Calculations with HSE06+D3 in VASP provided the minimum optical phonon frequency, density and lattice parameter a of the 6 crystals of the CdI2 type in the table. Unlike the other columns, the mean atomic mass was derived from the formula.

| crystal | mean atomic mass (u) | min. optical phonon at Γ (cm⁻¹) | density (g/cm³) | a (Å) |
|---|---|---|---|---|
| HfSe2 | 112.1 | 105.2 | 7.29 | 3.74 |
| SnSe2 | 92.2 | 117.9 | 5.74 | 3.81 |
| PtS2 | 86.4 | 326.8 | 7.77 | 3.53 |
| HfS2 | 80.9 | 158.6 | 5.91 | 3.62 |
| SnS2 | 60.9 | 205.9 | 4.33 | 3.65 |
| SiS2 | 30.7 | 242.3 | 2.79 | 3.26 |

For most pairs of crystals in the table, the one with the higher minimum optical phonon frequency has the smaller lattice parameter a. Compared with HfSe2, SnSe2 has a higher minimum optical phonon frequency (117.9 cm⁻¹ against 105.2 cm⁻¹) and nevertheless a larger lattice parameter a (3.81 Å against 3.74 Å). With 3.81 Å, the lattice parameter a of SnSe2 is the largest in the set. With 3.26 Å, that of SiS2 is the smallest.